I calculated the net spin moment per atom and density of states near the Fermi level of 7 crystals of three elements with LDA+SOC in VASP 6.6.1. The results are in the table. Before these calculations, the structures were relaxed with r2SCAN, a different method. The mean atomic mass column comes from the formula, not from the calculations.

```
crystal   structure  mean atomic mass (u)  net moment per atom (μB)  DOS within 0.2 eV of the Fermi level (states/eV per atom)
NiBiO3         Imma                    63                      0.00                                                        0.5
SrRuO3       I4/mcm                    47                      0.25                                                        0.7
Fe2NiPt5     I4/mmm                   143                      1.06                                                        1.2
Mn2SiGe        P2_1                    53                      0.49                                                        0.9
Fe2CoPt5     I4/mmm                   143                      1.18                                                        1.0
Fe2NiSe4       C2/m                    69                      0.50                                                        1.0
Mn6AlNi        Pm-3                    52                      1.79                                                        1.9
```

The net spin moment per atom ranges from 0.00 μB for NiBiO3 to 1.79 μB for Mn6AlNi. As a tendency, a larger net spin moment per atom goes with a higher density of states near the Fermi level. Not every pair follows the tendency. Fe2CoPt5 has a larger net spin moment per atom than Fe2NiPt5 (1.18 μB against 1.06 μB), yet its density of states near the Fermi level of 1.0 states/eV per atom is lower than the 1.2 states/eV per atom of Fe2NiPt5.